Computed energy above the bulk, mean nearest-neighbour distance and layer spacing for sheets that contain sulfur

Here are 9 sheets that contain sulfur. We calculated their energy above the bulk, mean nearest-neighbour distance and layer spacing with PET-MAD-S 1.6+D3(BJ), using UPET 0.3.1.

| crystal | form | energy above the bulk (J/m²) | mean nearest-neighbour distance (Å) | layer spacing (Å) |
|---|---|---|---|---|
| In4TeSeS2 | 2 layers | 0.293 | 2.5854 | 8.528 |
| Sb4Te3S3 | 2 layers | 0.305 | 2.7452 | 9.930 |
| InS | 2 layers | 0.307 | 2.5226 | 8.133 |
| Ga3Se2S | 2 layers | 0.311 | 2.4046 | 7.914 |
| HfSeS | 5 layers | 0.352 | 2.5832 | 5.998 |
| ZrS2 | 2 layers | 0.369 | 2.5674 | 5.776 |
| Hf3TiS8 | 2 layers | 0.395 | 2.4802 | 5.812 |
| MgAu2SiS4 | 2 layers | 0.424 | 2.2251 | 6.980 |
| Mo2TeSe2S | 2 layers | 0.452 | 2.4897 | 6.989 |

The layer spacing and the energy above the bulk mostly pull in opposite directions. The crystals with the larger layer spacing tend to have the lower energy above the bulk. The trend isn't perfect. Compare Mo2TeSe2S with ZrS2. Layer spacing: 6.989 Å and 5.776 Å. Energy above the bulk: 0.452 J/m² and 0.369 J/m². So Mo2TeSe2S has the larger layer spacing, but its energy above the bulk is higher. For the layer spacing, the two ends are Sb4Te3S3 at 9.930 Å and ZrS2 at 5.776 Å.